The table below lists the density of states near the Fermi level, change in volume per atom, distance to the site's neighbours and substitution energy of 9 oxygen-doped crystals, all calculated with PBE in the unnamed plane-wave code.

<table>
<tr><th>crystal</th><th>crystal structure</th><th>defect</th><th>DOS within 0.4 eV of the Fermi level (states/eV per atom)</th><th>change in volume (%)</th><th>mean distance to neighbours (Å)</th><th>substitution energy (eV)</th></tr>
<tr><td>Mo3B</td><td>Cmcm</td><td>O-doped, cell of 24 atoms</td><td>0.67</td><td>0.94</td><td>2.501</td><td>-0.244</td></tr>
<tr><td>Hf5C3N2</td><td>R-3m</td><td>O-doped, cell of 30 atoms</td><td>0.23</td><td>-0.26</td><td>2.394</td><td>-3.188</td></tr>
<tr><td>TaWN2</td><td>Pmm2</td><td>O-doped, cell of 24 atoms</td><td>0.44</td><td>0.36</td><td>2.269</td><td>-0.036</td></tr>
<tr><td>TaMoC2</td><td>P-6m2</td><td>O-doped, cell of 48 atoms</td><td>0.46</td><td>-0.11</td><td>2.265</td><td>-3.471</td></tr>
<tr><td>AlW2N</td><td>P6_3/mmc</td><td>O-doped, cell of 32 atoms</td><td>0.58</td><td>0.22</td><td>2.248</td><td>-0.543</td></tr>
<tr><td>WMoN2</td><td>P3m1</td><td>O-doped, cell of 32 atoms</td><td>0.44</td><td>0.43</td><td>2.248</td><td>-0.231</td></tr>
<tr><td>Ta2NbN3</td><td>P-6</td><td>O-doped, cell of 36 atoms</td><td>0.17</td><td>0.20</td><td>2.189</td><td>-0.781</td></tr>
<tr><td>ZrB2</td><td>P6/mmm</td><td>O-doped, cell of 24 atoms</td><td>0.17</td><td>1.91</td><td>2.043</td><td>1.537</td></tr>
<tr><td>SnC</td><td>P3m1</td><td>O-doped, cell of 24 atoms</td><td>0.13</td><td>1.58</td><td>1.454</td><td>-1.929</td></tr>
</table>

If you sort the table by distance to the site's neighbours, you will find that a larger distance to the site's neighbours generally means a higher density of states near the Fermi level. Look at O-doped Hf5C3N2 and O-doped AlW2N to see that the rule is not strict: O-doped Hf5C3N2 has a larger distance to the site's neighbours (2.394 Å against 2.248 Å), but a lower density of states near the Fermi level (0.23 states/eV per atom against 0.58 states/eV per atom).

Each defect here is neutral, and its energy is counted for atoms exchanged with the pure elements.